### The Fermi velocity, formation energy and volume per atom of crystals that contain calcium

Calculations with PBE in VASP gave the Fermi velocity, formation energy and volume per atom of 11 crystals that contain calcium. These values are collected in the table. The mean atomic mass was worked out from the formula. The calculations did not produce it.

\begin{tabular}{lrrrrr}
\hline
crystal & structure & mean Fermi velocity (×10⁵ m/s) & formation energy (eV/atom) & volume per atom (Å³) & mean atomic mass (u) \\
\hline
CaSm & R-3m & 0.881 & 0.02 & 40.6 & 95.2 \\
Sr3Ca & Cu3Au type & 2.808 & 0.01 & 51.4 & 75.7 \\
CaLiAlCu & F-43m & 4.209 & -0.02 & 18.8 & 34.4 \\
CaLa2Sc & P-3m1 & 1.876 & 0.09 & 35.0 & 90.7 \\
CaN2 & I4/mmm & 5.345 & -0.51 & 13.0 & 22.7 \\
CaGeCO & P3m1 & 1.680 & -0.02 & 17.6 & 35.2 \\
Ca2N & R-3m & 4.597 & -0.76 & 24.1 & 31.4 \\
CaZrPN & R3m & 5.262 & -1.27 & 17.0 & 44.1 \\
CaLa2Zr & P-3m1 & 2.575 & 0.16 & 33.9 & 102.3 \\
CaSi & NiAs type & 9.167 & -0.05 & 25.2 & 34.1 \\
CaAl2 & P6/mmm & 7.323 & -0.26 & 22.8 & 31.3 \\
\hline
\end{tabular}

The mean atomic mass tends to fall as the Fermi velocity rises. It is mostly lower where the Fermi velocity is higher. Sr3Ca is an exception. Its Fermi velocity is higher than that of CaGeCO, 2.808 ×10⁵ m/s against 1.680 ×10⁵ m/s. Yet its mean atomic mass is higher, 75.7 u against 35.2 u. Calculations of this kind do not show whether all these crystals can be made. Some exist only on paper.